Crystals that contain selenium, calculated effective hole mass, formation energy, minimum direct gap and volume per atom

Below are the effective hole mass, formation energy, minimum direct gap and volume per atom of 8 crystals that contain selenium, as calculated using r2SCAN in VASP.

```
crystal      structure  hole mass (mₑ)  formation energy (eV/atom)  minimum direct gap (eV)  volume per atom (Å³)
Mg2PbSe2S       Cmc2_1            1.16                     -1.1609                      2.8                  28.5
Ag2SeBr6         Fm-3m            1.00                     -0.1586                      1.5                  28.4
Mg5SeS4           Imm2            0.84                     -1.6134                      3.6                  23.3
Mg5Zn3Se4S4         Cm            0.59                     -1.2871                      2.5                  23.1
SrCa2Se3         P-3m1            0.44                     -2.3298                      3.4                  27.8
Cd5Te3Se2           Cm            0.22                     -0.6295                      1.0                  32.6
Pb7Te3Se3S          Cm            0.17                     -0.5834                      0.8                  31.5
Pb4Te2SeS       P4/mmm            0.11                     -0.5270                      0.3                  31.7
```

The volume per atom ranges from 23.1 Å³ for Mg5Zn3Se4S4 to 32.6 Å³ for Cd5Te3Se2. The data suggest that the minimum direct gap is generally smaller for crystals with a larger volume per atom. Compare SrCa2Se3 with Mg5Zn3Se4S4: volume per atom 27.8 Å³ against 23.1 Å³, minimum direct gap 3.4 eV against 2.5 eV. Here the larger volume per atom comes with a larger minimum direct gap, contrary to the tendency.